**Computed values for crystals that contain barium: maximum atomic spin moment, formation energy and volume per atom**

Calculated maximum atomic spin moment, formation energy and volume per atom are given for 7 crystals that contain barium. The calculations were done with PBE+U in VASP 6.6.1. The mean atomic mass is fixed by the formula. It is not obtained from the calculations.

| crystal | max. spin moment of an atom (μB) | formation energy (eV/atom) | mean atomic mass (u) | volume per atom (Å³) |
|---|---|---|---|---|
| BaMn7O12 (Im-3) | 4.0 | -2.10 | 35.69 | 10.93 |
| Ba2Y2Ni4O11 (Cmmm) | 1.4 | -2.21 | 45.43 | 12.15 |
| Ba5Cr4MoO15 (Amm2) | 2.8 | -2.62 | 49.22 | 13.06 |
| Ba4VMo2O12 (C2/m) | 1.0 | -2.79 | 51.80 | 14.16 |
| Ba2V2MnO9 (P2_1) | 3.1 | -2.68 | 41.11 | 15.54 |
| Ba3MnIrO6 (R-3c) | 4.5 | -2.43 | 68.65 | 15.89 |
| BaEu2Ir4Si16 (I4/mmm) | 6.7 | -0.42 | 72.15 | 18.43 |

At the top of the range in maximum atomic spin moment stands BaEu2Ir4Si16, with 6.7 μB. At the bottom stands Ba4VMo2O12, with 1.0 μB. Crystals with a higher formation energy mostly have a larger maximum atomic spin moment as well. This is a tendency, not a strict rule. Against this tendency, the maximum atomic spin moment of Ba2Y2Ni4O11 (1.4 μB) is smaller than that of Ba2V2MnO9 (3.1 μB), although Ba2Y2Ni4O11 has a higher formation energy (-2.21 eV/atom against -2.68 eV/atom).